## Band gap, density and mean nearest-neighbour distance for crystals that contain selenium

We calculated the band gap, density and mean nearest-neighbour distance of 18 crystals that contain selenium with PBEsol, using VASP. The values are collected below. Mean atomic masses come directly from the formulas, not from the calculations.

```
crystal,band gap (eV),density (g/cm³),mean atomic mass (u),mean nearest-neighbour distance (Å)
Ca2TeSe (R3m),2.5,3.09,72,2.87
Mg2ZnHgSe2S2 (Amm2),1.2,4.63,67,2.44
Al3InCd2Se8 (C2),1.6,4.82,75,2.45
VAl4HgSe8 (F-43m),0.0,5.32,71,2.53
AlAgSe2 (P6_3/mmc),0.9,5.33,73,2.47
TiSe2 (Pbcn),0.0,5.43,69,2.46
CdCu2SiSe4 (I-42m),0.3,5.50,73,2.37
Cd5PbTeSe2S3 (Cm),0.7,5.52,96,2.60
Zn4Te3Se (R3m),0.6,5.65,90,2.56
CdSe2C2 (Pc),0.0,5.76,59,1.85
Pb5SeS4 (I-4m2),0.5,5.77,124,2.84
Cu4SeSO2 (P2),0.0,5.81,50,2.04
In2Ag2TeSe3 (C2),0.0,5.87,101,2.63
Te3Se5 (Pm-3m),0.0,6.42,97,2.93
Cd2SnTeSe2 (P3m1),0.0,6.94,105,2.88
GaTlTeSe (P4/mbm),0.4,7.27,120,2.68
Fe2Se3 (R-3c),0.0,7.44,70,2.34
AlAuSeO (P4/nmm),0.0,8.32,80,2.22
```

The density and the band gap tend to move in opposite directions: where the density is higher, the band gap is usually smaller. Pb5SeS4 and VAl4HgSe8 break the pattern. Pb5SeS4 has the higher density, 5.77 g/cm³ to 5.32 g/cm³, but its band gap is larger, 0.5 eV to 0.0 eV.